The following table presents calculated values of the outward shift of the neighbours and maximum shift of a host atom for 14 point defects in crystals that contain ruthenium. The calculations were performed in VASP 6.6.1 with r2SCAN.

\begin{tabular}{lrrrr}
\hline
crystal & crystal structure & defect & mean outward shift of neighbours (Å) & max. shift of a host atom (Å) \\
\hline
AlRu & CsCl type & Al-on-Ru antisite, cell of 32 atoms & 0.11 & 0.109 \\
Al4RhRu3 & Im-3m & Al-on-Rh antisite, cell of 32 atoms & 0.10 & 0.098 \\
RuSe2 & Pa-3 & Ru vacancy, cell of 23 atoms & 0.05 & 0.049 \\
Ru4SiGe3 & R3 & Ge-on-Si antisite, cell of 32 atoms & 0.04 & 0.060 \\
Ti5NbRu6 & I4/mmm & Ti vacancy (site 1 of 3), cell of 23 atoms & 0.01 & 0.117 \\
PdRuSi4 & R-3m & Si vacancy (4-fold site), cell of 23 atoms & 0.01 & 0.515 \\
Al2Ru & Fddd & Ru vacancy, cell of 23 atoms & -0.01 & 0.068 \\
Ir5Ru3 & Amm2 & Ru vacancy (site 2 of 3), cell of 31 atoms & -0.01 & 0.035 \\
TiNbAl2Ru4 & P4/mmm & Ti-on-Al antisite (site 2 of 2), cell of 32 atoms & -0.02 & 0.037 \\
PtRu & WC type & Ru-on-Pt antisite, cell of 36 atoms & -0.03 & 0.038 \\
RuReB4 & P-6m2 & Re vacancy, cell of 23 atoms & -0.03 & 0.051 \\
Ru4Si3Ge & R3 & Si vacancy, cell of 31 atoms & -0.04 & 0.126 \\
Al6Cu2Ru & P-3m1 & Cu vacancy, cell of 35 atoms & -0.05 & 0.692 \\
NbRuO4 & Cmmm & O vacancy (next to 1 Nb and 2 Ru), cell of 23 atoms & -0.39 & 0.646 \\
\hline
\end{tabular}

For the crystals considered here, the outward shift of the neighbours and the maximum shift of a host atom vary largely independently of each other. The maximum shift of a host atom ranges from 0.035 Å for the Ru vacancy in Ir5Ru3 to 0.692 Å for the Cu vacancy in Al6Cu2Ru.